Calculations with PET-MAD-S 1.6, run in UPET, supplied the Young's modulus, elastic constant C33 and density of the 10 crystals of space group I4/mmm collected in the table below.

<table>
<tr><th>crystal</th><th>Young's modulus (GPa)</th><th>C33 (GPa)</th><th>density (g/cm³)</th></tr>
<tr><td>MgPb2TeSe2</td><td>45.6</td><td>104</td><td>7.04</td></tr>
<tr><td>Nb4CN2</td><td>264.9</td><td>381</td><td>7.96</td></tr>
<tr><td>CaCu2</td><td>67.7</td><td>106</td><td>5.16</td></tr>
<tr><td>K2MgI4</td><td>17.5</td><td>26</td><td>3.44</td></tr>
<tr><td>Cu2PdH2</td><td>102.6</td><td>234</td><td>9.00</td></tr>
<tr><td>K5Sr2Sb3</td><td>27.1</td><td>28</td><td>2.92</td></tr>
<tr><td>ZnHg2N2</td><td>61.0</td><td>133</td><td>10.79</td></tr>
<tr><td>Pb3Te2S</td><td>52.5</td><td>106</td><td>7.76</td></tr>
<tr><td>Sn3Te2S</td><td>51.6</td><td>106</td><td>5.92</td></tr>
<tr><td>Sc3In2N5</td><td>315.0</td><td>321</td><td>6.09</td></tr>
</table>

K5Sr2Sb3 has the lowest density in the table (2.92 g/cm³), and ZnHg2N2 the highest (10.79 g/cm³). In most cases, the crystals with the higher elastic constant C33 are also the ones with the higher density.

The comparison between Nb4CN2 and ZnHg2N2 breaks the pattern. The elastic constant C33 is 381 GPa for Nb4CN2 and 133 GPa for ZnHg2N2, but the density of Nb4CN2, 7.96 g/cm³, is lower than the 10.79 g/cm³ found for ZnHg2N2. Also at odds with the trend are CaCu2 and MgPb2TeSe2. The elastic constant C33 of CaCu2 is higher (106 GPa against 104 GPa for MgPb2TeSe2), and yet MgPb2TeSe2 shows a density of 7.04 g/cm³ while that of CaCu2 is 5.16 g/cm³, so it is CaCu2 whose density is lower. Taken as a group, the 3 crystals that contain nitrogen reach an average density of 8.28 g/cm³, whereas the rest average 5.89 g/cm³.